Crystals that contain sodium and their calculated shear modulus, refractive index, formation energy and density

Gathered in the table are 10 crystals that contain sodium, together with their shear modulus, refractive index, formation energy and density as calculated with VASP using PBE.

| crystal | structure | shear modulus (GPa) | long-wavelength refractive index | formation energy (eV/atom) | density (g/cm³) |
|---|---|---|---|---|---|
| NaLi2Rh3O6 | C2/m | 54.1 | 2.7 | -1.2039 | 5.97 |
| Na2TaNbO6 | Fm-3m | 107.0 | 2.4 | -2.5872 | 5.49 |
| NaLaTi2O6 | Fm-3m | 100.8 | 2.6 | -3.0232 | 4.95 |
| NaSbO2 | C2/c | 17.6 | 2.1 | -1.5178 | 4.54 |
| NaNbO3 | R3c | 43.6 | 2.3 | -2.5480 | 4.41 |
| Na2NbSbO6 | R3 | 35.3 | 2.0 | -2.0601 | 4.38 |
| CsNaI2 | P-3m1 | 5.0 | 1.7 | -1.4674 | 3.68 |
| NaLiTe | P4/nmm | 14.3 | 2.3 | -1.0044 | 3.44 |
| NaLiSc2F8 | P2/m | 17.1 | 1.6 | -3.5030 | 3.10 |
| RbNaH2O2 | Pm | 5.8 | 1.5 | -1.2725 | 2.29 |

At one end of the range of shear moduli stands Na2TaNbO6 with 107.0 GPa, at the other CsNaI2 with 5.0 GPa. Taken together, the entries show the density growing with the shear modulus in most cases, so that a higher shear modulus mostly goes with a higher density. One pair that goes against it is NaLiSc2F8 and CsNaI2. Although NaLiSc2F8 has the higher shear modulus, 17.1 GPa compared with 5.0 GPa, its density of 3.10 g/cm³ is lower than the 3.68 g/cm³ of CsNaI2. Averaged over the 7 crystals that contain oxygen, the shear modulus is 52.0 GPa, while the other crystals average 12.1 GPa.